### Point defects in crystals that contain aluminium compared by gap between filled and empty levels, defect formation energy and maximum shift of a host atom

Calculations with r2SCAN, run in the unnamed code, provide the gap between filled and empty levels, defect formation energy and maximum shift of a host atom of the 14 point defects in crystals that contain aluminium in the table below.

| crystal | crystal structure | defect | gap between filled and empty levels (eV) | defect formation energy (eV) | max. shift of a host atom (Å) |
|---|---|---|---|---|---|
| Mg2Al3GaO8 | R-3m | O vacancy (next to 3 Al and 1 Mg), cell of 27 atoms | 2.68 | 7.257 | 0.140 |
| BaAl2Se2S2 | Cccm | Se vacancy, cell of 41 atoms | 2.55 | 3.662 | 0.247 |
| AlGa3In2N6 | P3m1 | Al-on-In antisite (site 2 of 2), cell of 36 atoms | 1.07 | -3.572 | 0.241 |
| AlGaCu2Se4 | I-4 | Ga-on-Al antisite, cell of 40 atoms | 0.89 | 0.711 | 0.024 |
| Al4PN3 | P-43m | N-on-P antisite, cell of 64 atoms | 0.40 | -3.493 | 0.270 |
| AlGaIn2N4 | Pm | Al vacancy, cell of 31 atoms | 0.36 | 9.419 | 0.385 |
| AlCuSeS | Cm | S-on-Se antisite, −2.25% biaxial strain in the (11-20) plane, cell of 36 atoms | 0.34 | -0.319 | 0.065 |
| AlGaO3 | R-3 | Ga vacancy, cell of 39 atoms | 0.29 | 9.603 | 0.235 |
| Al4Ga3AsP6 | R3m | Cu interstitial, cell of 57 atoms | 0.00 | 2.082 | 0.069 |
| ScAlO3 | R3c | H interstitial, cell of 71 atoms | 0.00 | 3.599 | 0.168 |
| Sc8Al2GaInN12 | P-1 | N vacancy (site 1 of 6), cell of 23 atoms | 0.00 | 2.992 | 0.278 |
| MgAl2O4 | spinel | Al vacancy, cell of 27 atoms | 0.00 | 12.792 | 0.231 |
| AlGa6P4N3 | R3m | P vacancy (site 1 of 4), cell of 41 atoms | 0.00 | 2.472 | 0.323 |
| AlGa5As3P3 | Pm | As interstitial, cell of 25 atoms | 0.00 | 3.928 | 1.091 |

Knowing the maximum shift of a host atom of a crystal in this table tells us little about its gap between filled and empty levels. On average, the gap between filled and empty levels is 1.26 eV for the 3 crystals that contain selenium and 0.44 eV for the rest.